We calculated the lattice parameter c and elastic constant C33 of 11 crystals of space group I-4m2 with r2SCAN, using GPAW 26.7.0, and the results are collected in the following table.

| crystal | c (Å) | C33 (GPa) |
|---|---|---|
| In3As2P | 18.08 | 88.5 |
| Zn2HgTe2Se | 18.40 | 67.6 |
| Al3As2P | 16.83 | 124.2 |
| Ga3SbAs2 | 17.44 | 105.4 |
| Hg3Se2S | 18.31 | 61.3 |
| AlIn2P3 | 17.28 | 108.9 |
| Ga2InSb2P | 18.26 | 91.4 |
| Ga2InSb2As | 18.43 | 86.0 |
| Cd3Se2S | 18.09 | 66.6 |
| Ga3SbP2 | 17.06 | 119.1 |
| In2AgAsSe2 | 18.58 | 68.4 |

Of all entries, Al3As2P shows the highest elastic constant C33, 124.2 GPa, and Hg3Se2S the lowest, 61.3 GPa. The data indicate an inverse tendency: where the elastic constant C33 is higher, the lattice parameter c is mostly smaller. An exception is Ga2InSb2As: its elastic constant C33 (86.0 GPa) is higher than that of Cd3Se2S (66.6 GPa), yet its lattice parameter c (18.43 Å) is larger than that of Cd3Se2S (18.09 Å).